### Crystals of the WC type: formation energy and lattice parameter a

Below are the formation energy and lattice parameter a of 7 crystals of the WC type. They were calculated with VASP 6.6.1, using optB86b-vdW.

```
crystal,formation energy (eV/atom),a (Å)
CoCu,0.16,2.48
CoPt,-0.01,2.70
TaAl,-0.18,2.92
ZrTe,-0.95,3.77
NbN,-1.29,2.96
TaN,-1.37,2.94
ZrN,-1.60,3.12
```

As a tendency, the lattice parameter a was smaller for crystals with a higher formation energy. Against this tendency, the lattice parameter a of ZrTe (3.77 Å) was larger than that of TaN (2.94 Å), even though its formation energy was higher (−0.95 eV/atom against −1.37 eV/atom). The largest lattice parameter a was found for ZrTe, at 3.77 Å. The smallest lattice parameter a belonged to CoCu, at 2.48 Å.